Calculated Young's modulus, bulk modulus and volume per atom for crystals that contain gallium

The Young's modulus, bulk modulus and volume per atom below were calculated for 10 crystals that contain gallium with PBE, using VASP.

| crystal | structure | Young's modulus (GPa) | bulk modulus (GPa) | volume per atom (Å³) |
|---|---|---|---|---|
| Li3Ga | Fm-3m | 41.8 | 27 | 16.002 |
| AlGaAg2S4 | I-4 | 56.8 | 62 | 21.854 |
| Al2GaSb3 | P3m1 | 72.3 | 48 | 30.171 |
| Ga4Sb3As | P-43m | 76.2 | 48 | 28.402 |
| Al3GaIn2As6 | P3m1 | 83.2 | 59 | 25.496 |
| Al3GaSb2P2 | P-4m2 | 90.8 | 63 | 25.092 |
| Li3AlGa2O6 | P31m | 112.6 | 84 | 10.895 |
| Al2GaAsN2 | Imm2 | 167.5 | 124 | 14.093 |
| MgScGaO4 | R3m | 176.6 | 156 | 11.604 |
| YAlGa2N4 | P2/m | 234.0 | 163 | 10.908 |

The Young's modulus ranges from 41.8 GPa for Li3Ga to 234.0 GPa for YAlGa2N4. Crystals with a higher bulk modulus mostly have a higher Young's modulus as well. Not all crystals follow this. AlGaAg2S4 has a higher bulk modulus than Ga4Sb3As (62 GPa against 48 GPa) but a lower Young's modulus (56.8 GPa against 76.2 GPa).